For 20 crystals of space group P-3m1, the formation energy, maximum zone-centre phonon frequency without LO shift, minimum optical phonon frequency and volume per atom were computed with SevenNet using SevenNet-l3i5. The values are collected in the table below.

```
crystal,formation energy (eV/atom),"max. phonon at Γ, no LO shift (cm⁻¹)",min. optical phonon at Γ (cm⁻¹),volume per atom (Å³)
Ca4Nb2O9,-2.7643,859.47,-214.94,14.7
GaInBi2O6,-1.0676,514.08,-198.34,15.2
TaMo2N3,-0.4681,541.10,-123.73,10.7
ZnSn2O3,-0.9059,460.54,-114.90,14.0
ZrVPb2S6,-0.7877,365.32,-101.02,24.3
NbAl,-0.0134,370.42,22.74,17.5
ZnCoTe2,-0.1475,140.98,30.40,20.1
Hf3Ta3Al6C10,-0.5126,830.11,32.29,11.6
SrCd2Sb2,-0.5133,113.52,38.10,31.6
Hf4Al2CN,-0.9242,530.55,44.07,16.5
Nb4BPTe2,-0.5539,489.89,54.54,18.3
SrCd2F6,-2.8055,342.72,66.32,14.8
Co2NiPdSn4,-0.1843,228.58,69.59,18.1
Mg2ZrHfSi2,-0.2297,326.45,71.58,18.2
TiAl,-0.2156,346.58,78.69,16.7
HfMo2C3,-0.3121,614.51,84.87,11.1
Ba3TiSn2O9,-2.4923,704.80,90.78,14.1
La2O3,-3.4391,429.64,95.39,16.6
Al2Ni9Ge,-0.4057,312.18,95.84,11.3
LuScAl2O6,-3.2890,744.61,102.14,11.0
```

Broadly speaking, volume per atom and maximum zone-centre phonon frequency without LO shift move in opposite directions: the crystals whose volume per atom is larger mostly show a lower maximum zone-centre phonon frequency without LO shift. A comparison of Nb4BPTe2 with Al2Ni9Ge runs the other way. With 18.3 Å³ against 11.3 Å³, the volume per atom of Nb4BPTe2 is larger, while its maximum zone-centre phonon frequency without LO shift, 489.89 cm⁻¹ against 312.18 cm⁻¹, is higher. Another departure concerns Ca4Nb2O9, whose volume per atom of 14.7 Å³ is larger than the 10.7 Å³ of TaMo2N3. Even so, the maximum zone-centre phonon frequency without LO shift of Ca4Nb2O9 (859.47 cm⁻¹) is higher than that of TaMo2N3 (541.10 cm⁻¹). Between Ca4Nb2O9 and SrCd2F6, the volume per atom hardly differs (14.7 Å³ compared with 14.8 Å³), while the maximum zone-centre phonon frequency without LO shift differs markedly (859.47 cm⁻¹ compared with 342.72 cm⁻¹). The volume per atom ranges from 10.7 Å³ for TaMo2N3 to 31.6 Å³ for SrCd2Sb2.

In the table of phonon frequencies, a negative entry denotes an imaginary frequency. Such a mode indicates that the structure is not stable in the form considered here. Calculations of this kind do not show whether all of these crystals can be made. Some of them exist only on paper.